The following formation energy and mean nearest-neighbour distance of 17 crystals that contain tungsten come from calculations I ran in UPET with PET-OMAD-S. The mean atomic mass needs no calculation. I derived it from the formula of each crystal.

```
crystal           formation energy (eV/atom)  mean nearest-neighbour distance (Å)  mean atomic mass (u)
W4SiGe5 (Imm2)                         0.842                                2.512                112.66
NbW (P3m1)                             0.380                                2.711                138.37
WSi2C3 (I-4m2)                         0.197                                1.912                 46.01
WMoSi2C4 (P3m1)                        0.191                                1.928                 48.00
W5Ge3 (I4/mcm)                         0.135                                2.554                142.14
Hf6W6BiSb3 (R3)                        0.076                                2.709                171.77
WN (zinc blende)                       0.060                                2.002                 98.92
AlW2 (Fmmm)                            0.038                                2.686                131.55
W2Mo3 (C2/m)                          −0.002                                2.716                131.11
VW2 (Fmmm)                            −0.053                                2.626                139.54
TiW3 (C2/m)                           −0.065                                2.696                149.85
WMoC (Pmn2_1)                         −0.145                                2.103                 97.27
W2Si3 (I4/mmm)                        −0.229                                2.585                 90.39
VW2Si3Ge3 (Cm)                        −0.270                                2.586                 80.09
NbWCN (R3m)                           −0.483                                2.152                 75.69
Ta3WSi2 (Fmm2)                        −0.510                                2.567                130.48
K2WCl6 (Fm-3m)                        −1.361                                2.593                 52.75
```

At the top end of formation energy is W4SiGe5 with 0.842 eV/atom. At the bottom end is K2WCl6 with −1.361 eV/atom. I see no clear relation between mean atomic mass and formation energy in this table.